## Calculated mean nearest-neighbour distance and density of states near the Fermi level for films with (001) faces

This table gives 11 films with (001) faces with their mean nearest-neighbour distance and density of states near the Fermi level, calculated in CP2K with LDA.

| crystal | crystal structure | film | mean nearest-neighbour distance (Å) | DOS within 0.2 eV of the Fermi level (states/eV per atom) |
|---|---|---|---|---|
| AlAs(001) | – | 8 Å, Al at the surface | 2.5628 | 0.57 |
| TiAl4(001) | C2/m | 10.2 Å | 2.6658 | 0.61 |
| TiCu2(001) | Cmcm | 10.9 Å | 2.5188 | 0.68 |
| Al2GaAs3(001) | Immm | 11.2 Å | 2.5131 | 0.38 |
| NiSi(001) | – | 8 Å, Si at the surface | 2.2394 | 0.40 |
| Al4Ni3(001) | C2/m | 13.6 Å | 2.3536 | 0.51 |
| InAs(001) | – | 14 Å, As at the surface | 2.7407 | 0.63 |
| NiB(001) | Cmcm | 10.4 Å | 1.9057 | 0.27 |
| TiSi2(001) | Cmcm | 7.2 Å | 2.4309 | 0.45 |
| AlGa2As3(001) | – | 8 Å, Ga at the surface | 2.5850 | 0.45 |
| In5As3P2(001) | – | 14 Å, P at the surface | 2.6874 | 0.63 |

The density of states near the Fermi level of TiCu2(001), 0.68 states/eV per atom, is the highest in the table. That of NiB(001), 0.27 states/eV per atom, is the lowest. Density of states near the Fermi level tends to be higher where mean nearest-neighbour distance is larger. TiAl4(001) and TiCu2(001) go against this: TiAl4(001) has the larger mean nearest-neighbour distance (2.6658 Å against 2.5188 Å) but the lower density of states near the Fermi level (0.61 states/eV per atom against 0.68 states/eV per atom).